Table of gap between filled and empty levels and maximum atomic spin moment for point defects in crystals that contain aluminium

The table lists gap between filled and empty levels and maximum atomic spin moment for 8 point defects in crystals that contain aluminium, calculated with rSCAN in VASP. Prior to these runs, each structure was relaxed with r2SCAN.

| crystal | crystal structure | defect | gap between filled and empty levels (eV) | max. spin moment of an atom (μB) |
|---|---|---|---|---|
| ScAlN2 | P3m1 | C-doped, cell of 36 atoms | 0.0 | 0.373 |
| AlGaPN | Pmn2_1 | 25% Mn | 0.0 | 3.667 |
| Al3Ga2InN6 | Cm | Al vacancy (site 3 of 3), cell of 35 atoms | 0.2 | 0.538 |
| AlBN2 | P3m1 | Si-doped, cell of 36 atoms | 1.2 | 0.097 |
| GaAlP2 | R3m | S-doped, cell of 28 atoms | 0.1 | 0.273 |
| AlN | wurtzite | H interstitial, cell of 37 atoms | 0.8 | 0.300 |
| Al2GaF9 | Cmmm | S-doped, cell of 24 atoms | 1.2 | 0.566 |
| AlInP2 | P-4m2 | P vacancy (next to 4 Al), cell of 31 atoms | 0.0 | 0.053 |

No clear link between the gap between filled and empty levels and the maximum atomic spin moment appears here. With 3.667 μB, AlGaPN with 25% Mn tops the table in maximum atomic spin moment. At the bottom is the P vacancy in AlInP2, with 0.053 μB.